# Crystals of space group Pm-3m: transverse speed of sound, Young's modulus, density and volume per atom

For 11 crystals of space group Pm-3m, transverse speed of sound, Young's modulus, density and volume per atom were calculated with MACE-MPA-0 in MACE and are tabulated below.

```
crystal  transverse speed of sound (km/s)  Young's modulus (GPa)  density (g/cm³)  volume per atom (Å³)
Pb4TeS3                             1.740                  57.54              7.4                  29.6
Ge                                  2.131                  71.99              6.1                  19.9
Ba4Se3S                             2.260                  60.37              4.7                  36.3
Cd4SO3                              2.388                 109.75              7.2                  15.3
Nb3InN4                             2.675                 162.74              8.1                  11.5
Zn3CdO4                             2.760                 141.94              6.9                  11.2
Ca3PbO                              2.882                  96.23              4.8                  23.6
MnZn3O4                             2.931                 143.88              6.2                  10.6
GaFe3N                              3.019                 189.17              7.9                  10.6
Cr3GaN                              3.251                 201.76              7.1                  11.2
MgCo3C                              3.468                 205.50              6.6                  10.7
```

Among these crystals, MgCo3C shows the highest transverse speed of sound and Pb4TeS3 the lowest, with 3.468 km/s and 1.740 km/s. Crystals with a higher Young's modulus mostly have a higher transverse speed of sound as well.

One departure: Nb3InN4 exceeds Ca3PbO in Young's modulus (162.74 GPa against 96.23 GPa), while its transverse speed of sound of 2.675 km/s is lower than the 2.882 km/s of Ca3PbO. Averaged over the 3 crystals that contain sulfur, the transverse speed of sound is 2.129 km/s. The remaining crystals average 2.890 km/s.